The table lists volume per atom and density for 7 crystals that contain cadmium, calculated with PBEsol in the unnamed plane-wave code. Unlike the other columns, the mean atomic mass needs no calculation. The formula gives it.

| crystal | structure | mean atomic mass (u) | volume per atom (Å³) | density (g/cm³) |
|---|---|---|---|---|
| Cd3N2 | P-3m1 | 73.05 | 14.83 | 8.2 |
| CdO | wurtzite | 64.20 | 16.09 | 6.6 |
| CdF2 | I4/mmm | 50.14 | 13.01 | 6.4 |
| CdSe | zinc blende | 95.69 | 28.12 | 5.7 |
| CdSe | wurtzite | 95.69 | 28.13 | 5.7 |
| CdCl2 | R-3m | 61.10 | 26.19 | 3.9 |
| KCdCO3F | P-6c2 | 32.93 | 14.51 | 3.8 |

The volume per atom and the mean atomic mass tend to rise together in this table. A crystal with a larger volume per atom will most often have a higher mean atomic mass. A few may break the pattern. Not every pair follows the trend. For CdCl2 the volume per atom is 26.19 Å³ and the mean atomic mass is 61.10 u. For Cd3N2 they are 14.83 Å³ and 73.05 u. So CdCl2 has the larger volume per atom, but its mean atomic mass is lower. For CdSe (wurtzite) the volume per atom is 28.13 Å³. No crystal in the table goes above that. For CdF2 it is 13.01 Å³, and none goes below.